## Maximum instantaneous d-shell moment and Sommerfeld coefficient for a set of crystals that contain cobalt

For 9 crystals that contain cobalt, the following table gives the maximum instantaneous d-shell moment and Sommerfeld coefficient as calculated with PBEsol+DMFT in w2dynamics. Before these calculations, the crystal structures are relaxed with r2SCAN. The calculations assume a paramagnet at 600 K. The mean atomic mass is given by the formula and is not a calculated result.

\begin{tabular}{lrrr}
\hline
crystal & mean atomic mass (u) & max. instantaneous moment of a d shell (μB) & Sommerfeld coefficient γ (mJ/(K²·mol of atoms)) \\
\hline
Co4CuPt3O8 (R-3m) & 63 & 1.048 & 0.25 \\
Co2SiGe3 (Pn-3m) & 61 & 1.308 & 0.71 \\
ZnCo2Si (P4/mmm) & 53 & 1.311 & 1.93 \\
Co3NiSi3Ge (R3) & 49 & 1.326 & 1.13 \\
CdCo2Si (P4/mmm) & 65 & 1.331 & 2.23 \\
LiCo2Si (Heusler) & 38 & 1.333 & 1.20 \\
In2Co (P4/mmm) & 96 & 1.402 & 2.22 \\
Co2B (Fddd) & 43 & 1.498 & 8.56 \\
Ti2Co3Pt3 (R-3m) & 107 & 1.592 & 3.38 \\
\hline
\end{tabular}

The maximum instantaneous d-shell moment is largest for Ti2Co3Pt3, at 1.592 μB, and smallest for Co4CuPt3O8, at 1.048 μB. In most cases, a crystal with a larger maximum instantaneous d-shell moment also has a larger Sommerfeld coefficient. The tendency does not hold for Co3NiSi3Ge and ZnCo2Si. With 1.326 μB against 1.311 μB, Co3NiSi3Ge has the larger maximum instantaneous d-shell moment, yet its Sommerfeld coefficient is smaller: 1.13 mJ/(K²·mol of atoms) against 1.93 mJ/(K²·mol of atoms).